### Point defects in crystals that contain tellurium, maximum gap near the Fermi level and substitution energy

Below are the maximum gap near the Fermi level and substitution energy for 13 point defects in crystals that contain tellurium. I computed every value with PBEsol in the unnamed plane-wave code.

```
crystal       crystal structure                                                             defect  max. gap near the Fermi level (eV)  substitution energy (eV)
BeTe                zinc blende                                          S-doped, cell of 54 atoms                                1.81                    -0.930
In2Bi2Sb2Te9                  –                                  Mg-doped, sheet, cell of 30 atoms                                0.36                    -0.644
GaCuTe2                   I-42d  Mg-doped, +2% biaxial strain in the (001) plane, cell of 32 atoms                                0.23                    -0.457
Mo4Te4SeS3                    –                                  Ta-doped, sheet, cell of 48 atoms                                1.06                    -0.279
In7Te10                     R32                                          I-doped, cell of 34 atoms                                0.67                    -0.074
Mg2Zn3Te5                   R3m                                         Cl-doped, cell of 40 atoms                                1.06                     0.160
ZnTe                zinc blende                                         Be-doped, cell of 32 atoms                                1.37                     0.186
Ag2SiTe3                 Cmc2_1                                         Au-doped, cell of 36 atoms                                0.37                     0.202
MgZn3TeS3                  P3m1                                          I-doped, cell of 32 atoms                                0.73                     0.829
MgCd3Te4                    R3m                                         In-doped, cell of 32 atoms                                0.71                     0.912
Sb4Te3S3                      –                                  Bi-doped, sheet, cell of 20 atoms                                0.38                     1.253
MgHgTe2                   I-42d                                         As-doped, cell of 40 atoms                                0.76                     1.393
AlAgTe2                   I-42d                                         Sn-doped, cell of 32 atoms                                0.46                     1.922
```

I find no clear relation between the substitution energy and the maximum gap near the Fermi level in this table. These are neutral defects, and their energies assume atoms are exchanged with the pure elements.